# Crystals of space group I-42m that contain selenium, lattice parameter a, band gap and density from calculation

The table lists the calculated lattice parameter a, band gap and density of 11 crystals of space group I-42m that contain selenium, obtained with r2SCAN in the unnamed code. The column for mean atomic mass reflects the formula alone, not the calculations.

| crystal | a (Å) | band gap (eV) | density (g/cm³) | mean atomic mass (u) |
|---|---|---|---|---|
| Mg2AlAgSe4 | 6.00 | 2.38 | 4.07 | 62.4 |
| Al4GeSb2Se | 5.96 | 1.11 | 3.93 | 62.9 |
| Ca2GaAgSe4 | 6.28 | 1.75 | 3.97 | 71.7 |
| Zn2GaAgSe4 | 5.82 | 1.27 | 5.45 | 78.0 |
| Zn2InCuSe4 | 5.73 | 0.70 | 5.49 | 78.1 |
| Cu3SbSe4 | 5.66 | 0.00 | 5.76 | 78.5 |
| Cu2AgSbSe4 | 5.85 | 0.00 | 5.78 | 84.1 |
| Ga4GeSb2Se | 5.95 | 0.33 | 5.31 | 84.3 |
| HfZnCu2Se4 | 5.72 | 1.18 | 6.22 | 85.9 |
| In4GeSb2Se | 6.37 | 0.00 | 5.46 | 106.8 |
| Au2HgSiSe4 | 5.94 | 0.00 | 7.64 | 117.3 |

The series Al4GeSb2Se 1.11 eV, Ga4GeSb2Se 0.33 eV, In4GeSb2Se 0.00 eV, differing by one element down a group, shows a band gap falling at every step. A higher mean atomic mass tends to go with a smaller band gap. The tendency does not hold for HfZnCu2Se4 and Cu3SbSe4: the mean atomic mass of HfZnCu2Se4 is higher (85.9 u against 78.5 u), while its band gap is larger (1.18 eV against 0.00 eV). For the 5 crystals that contain antimony, the mean band gap is 0.29 eV, against 1.21 eV for the others. The mean atomic mass of Zn2GaAgSe4 (78.0 u) is close to that of Cu3SbSe4 (78.5 u), while the band gap is 1.27 eV and 0.00 eV respectively. Some of these crystals exist only on paper, and calculations of this kind cannot show whether all of them can be made.